# Minimum direct gap and effective hole mass across crystals of three elements

For 8 crystals of three elements we have calculated the minimum direct gap and effective hole mass with PBEsol+SOC, using GPAW, and the results are collected in the following table. The starting point for these calculations was a set of structures already relaxed with PBEsol. The mean atomic mass listed in the table follows from the formula of each crystal and does not depend on the calculations.

```json
[
  {"crystal": "AlBAs2", "structure": "P-4m2", "minimum direct gap (eV)": 0.469, "mean atomic mass (u)": 47, "hole mass (mₑ)": 0.212},
  {"crystal": "InBN2", "structure": "P3m1", "minimum direct gap (eV)": 0.800, "mean atomic mass (u)": 38, "hole mass (mₑ)": 0.378},
  {"crystal": "KSnP", "structure": "P6_3mc", "minimum direct gap (eV)": 0.913, "mean atomic mass (u)": 63, "hole mass (mₑ)": 0.386},
  {"crystal": "TiSi2C3", "structure": "P6_3mc", "minimum direct gap (eV)": 1.092, "mean atomic mass (u)": 23, "hole mass (mₑ)": 0.786},
  {"crystal": "GaAlP2", "structure": "R3m", "minimum direct gap (eV)": 1.819, "mean atomic mass (u)": 40, "hole mass (mₑ)": 0.283},
  {"crystal": "ScBN2", "structure": "P3m1", "minimum direct gap (eV)": 1.918, "mean atomic mass (u)": 21, "hole mass (mₑ)": 0.973},
  {"crystal": "TiGeO4", "structure": "I-4m2", "minimum direct gap (eV)": 2.648, "mean atomic mass (u)": 31, "hole mass (mₑ)": 1.830},
  {"crystal": "GaAlN2", "structure": "R3m", "minimum direct gap (eV)": 2.745, "mean atomic mass (u)": 31, "hole mass (mₑ)": 0.505}
]
```

The effective hole mass ranges from 0.212 mₑ for AlBAs2 up to 1.830 mₑ for TiGeO4. In most cases, a crystal with a higher mean atomic mass has a smaller effective hole mass, though this should be read as a tendency rather than a strict rule. The tendency does not hold for KSnP and GaAlP2. With a higher mean atomic mass (63 u against 40 u), KSnP still has a larger effective hole mass (0.386 mₑ against 0.283 mₑ). Among the crystals, 3 contain aluminium. Their effective hole mass averages 0.333 mₑ, and that of the others averages 0.871 mₑ.